Each row is one of 12 crystals of space group C2/c that contain oxygen. The columns give the effective electron mass, formation energy and minimum direct gap. These are calculated values, obtained with PBEsol in VASP.

```json
[
  {"crystal": "Ca2In2O5", "electron mass (mₑ)": 0.21, "formation energy (eV/atom)": -2.1442, "minimum direct gap (eV)": 1.03},
  {"crystal": "GaAuO3", "electron mass (mₑ)": 0.90, "formation energy (eV/atom)": -0.9265, "minimum direct gap (eV)": 1.61},
  {"crystal": "CaSn2O5", "electron mass (mₑ)": 0.29, "formation energy (eV/atom)": -2.0297, "minimum direct gap (eV)": 1.61},
  {"crystal": "AlAuO3", "electron mass (mₑ)": 1.00, "formation energy (eV/atom)": -1.4250, "minimum direct gap (eV)": 1.63},
  {"crystal": "Ba2TeO5", "electron mass (mₑ)": 0.50, "formation energy (eV/atom)": -2.1476, "minimum direct gap (eV)": 2.45},
  {"crystal": "Sr2TeO5", "electron mass (mₑ)": 0.45, "formation energy (eV/atom)": -2.2335, "minimum direct gap (eV)": 2.61},
  {"crystal": "Ca2TeO5", "electron mass (mₑ)": 0.46, "formation energy (eV/atom)": -2.2612, "minimum direct gap (eV)": 2.71},
  {"crystal": "NaCaBO3", "electron mass (mₑ)": 0.52, "formation energy (eV/atom)": -2.5966, "minimum direct gap (eV)": 3.09},
  {"crystal": "TaAlO4", "electron mass (mₑ)": 2.75, "formation energy (eV/atom)": -2.9889, "minimum direct gap (eV)": 3.30},
  {"crystal": "LuAlSi2O7", "electron mass (mₑ)": 0.43, "formation energy (eV/atom)": -3.0507, "minimum direct gap (eV)": 4.30},
  {"crystal": "LuScSi2O7", "electron mass (mₑ)": 2.64, "formation energy (eV/atom)": -3.2775, "minimum direct gap (eV)": 4.54},
  {"crystal": "CaSi2O5", "electron mass (mₑ)": 0.44, "formation energy (eV/atom)": -3.0065, "minimum direct gap (eV)": 5.10}
]
```

The formation energy is highest for GaAuO3 and lowest for LuScSi2O7. The values are -0.9265 eV/atom and -3.2775 eV/atom. As a rule of thumb, a higher formation energy comes with a smaller minimum direct gap in this table. Some crystals do not follow it. One exception is AlAuO3. It has a higher formation energy than Ca2In2O5 (-1.4250 eV/atom against -2.1442 eV/atom), but its minimum direct gap is larger (1.63 eV against 1.03 eV).